### Computed band gaps for crystals that contain iodine

Using FLEUR at the LDA level, I obtained the band gaps for 16 crystals that contain iodine, as tabulated below. For the crystal structures, I relied on a prior relaxation performed with PBE. The mean atomic mass is taken from the formula of each crystal and does not come from the computations.

```
crystal            structure  mean atomic mass (u)  band gap (eV)
LiI                rock salt                  66.9           4.01
BaLi2I4                P-42m                  94.1           3.40
Cs2IBr                P4/mmm                 118.2           3.28
NaLiICl                  R3m                  48.1           3.00
K2IBr                 P4/mmm                  71.2           2.76
Na3CuI4                 R-3m                  80.0           1.58
CsPbI3      cubic perovskite                 144.2           1.38
Zn2As3I                 C2/c                  80.4           0.82
Cs2SnI4Br2              Imm2                 116.9           0.35
BaPI                      Cc                  98.4           0.18
Cs6IBrO2              P4/mmm                 103.6           0.15
Hf2Si2PI                P4mm                  95.2           0.00
Ti2PI                  P-6m2                  63.4           0.00
Pr2Ni2I             P6_3/mmc                 105.2           0.00
Ti4P2IBr               P-6m2                  57.5           0.00
Hf2Sn2PI                P4mm                 125.4           0.00
```

I find no clear relation between the mean atomic mass and the band gap in this set. Averaged over the 3 crystals that contain lithium, the band gap is 3.47 eV. The remaining crystals average 0.81 eV. Although the mean atomic mass of BaLi2I4 (94.1 u) is close to that of Hf2Si2PI (95.2 u), their band gaps differ markedly, at 3.40 eV and 0.00 eV. As is usual for LDA, the band gaps reported here are likely smaller than the measured values. I stress that calculations of this kind cannot tell whether every crystal here can be synthesised. Some are known only on paper.